Calculations with PBEsol in SIESTA give the substitution energy and distance to the site's neighbours shown here. The set holds 6 point defects in crystals that contain tin.

| crystal | crystal structure | defect | substitution energy (eV) | mean distance to neighbours (Å) |
|---|---|---|---|---|
| WSnO5 | Pmc2_1 | Al-doped, cell of 28 atoms | -2.173 | 1.93 |
| SnO2 | P4_2/mnm | Y-doped, cell of 24 atoms | -3.129 | 2.21 |
| TaSn3Se8 | – | Nb-doped, sheet, cell of 24 atoms | -1.371 | 2.62 |
| SnP | rock salt | Al-doped, cell of 32 atoms | -0.340 | 2.64 |
| ZnCuAgSnTe4 | I-4 | Au-doped, cell of 40 atoms | 1.080 | 2.71 |
| Cu2ZnSnSe4 | I-42m | Sb-doped, cell of 32 atoms | 1.062 | 2.71 |

The highest substitution energy belongs to Au-doped ZnCuAgSnTe4 (1.080 eV). The lowest substitution energy belongs to Y-doped SnO2 (-3.129 eV). In most cases, the distance to the site's neighbours is larger when the substitution energy is higher. This is a tendency, not a law. One exception is Al-doped WSnO5 compared with Y-doped SnO2. The substitution energy of Al-doped WSnO5 is higher (-2.173 eV against -3.129 eV). Its distance to the site's neighbours, 1.93 Å, is still smaller than the 2.21 Å of Y-doped SnO2. For these defects, the charge is zero. Their energies are given for exchange of atoms with the pure elements.